Here we give the band gaps for 9 crystals of space group P3m1 that contain sulfur. These are calculated values, obtained with G0W0@PBE in ABINIT. All calculations start from structures previously relaxed with PBE. The mean atomic mass is not a calculated result. It follows directly from the chemical formula.

```
crystal    mean atomic mass (u)  band gap (eV)
MgZnSeS                      50          2.846
ZnBeCdS3                     47          2.815
MgZnCdS3                     50          2.682
Mg3TeSeS                     52          2.584
CaZnCdS3                     52          2.523
LaBiS3                       89          2.175
MgHgS2                       72          1.410
Cd3SeS2                      80          1.281
CdPb2SeS2                   112          1.145
```

Where the mean atomic mass is higher, the band gap is usually smaller. MgZnSeS goes against the trend when set beside ZnBeCdS3. Its mean atomic mass is higher, 50 u against 47 u, while its band gap is larger, 2.846 eV against 2.815 eV.